Computed density of states near the Fermi level, formation energy, volume per atom and density for crystals of space group C2/m

The density of states near the Fermi level, formation energy, volume per atom and density below are computed values. We got them with PBE in VASP 6.6.1, for 9 crystals of space group C2/m.

```
crystal    DOS within 0.2 eV of the Fermi level (states/eV per atom)  formation energy (eV/atom)  volume per atom (Å³)  density (g/cm³)
TiNi4W                                                           0.6                      −0.259                 12.42           10.396
Ni3Ag2Sn2                                                        0.6                       0.048                 17.64            8.463
ZrTi3N4                                                          0.4                      −1.706                 10.28            5.872
HfTi3N4                                                          0.4                      −1.728                 10.18            7.708
ZrHf2MoC4                                                        0.4                      −0.727                 12.02           10.228
RbYAg8                                                           0.3                       0.018                 23.38            7.367
Co2PdPtO4                                                        0.2                      −0.861                 10.53            9.530
Sr2NbSnO6                                                        0.2                      −2.512                 14.23            5.633
Cd4SeS3                                                          0.1                      −0.488                 21.58            6.011
```

- Put the volume per atom next to the formation energy. Mostly, when one goes up, so does the other.
- Here's an exception. The volume per atom of Sr2NbSnO6, 14.23 Å³, is larger than the 10.53 Å³ of Co2PdPtO4. Even so, the formation energy of Sr2NbSnO6 is lower: −2.512 eV/atom, where Co2PdPtO4 has −0.861 eV/atom.
- Mean volume per atom: 10.96 Å³ for the 3 crystals that contain titanium, 16.56 Å³ for the others.
- The volume per atom runs from 10.18 Å³ for HfTi3N4 up to 23.38 Å³ for RbYAg8.

These results say nothing about whether the crystals can be made. Some of them have only been proposed on paper.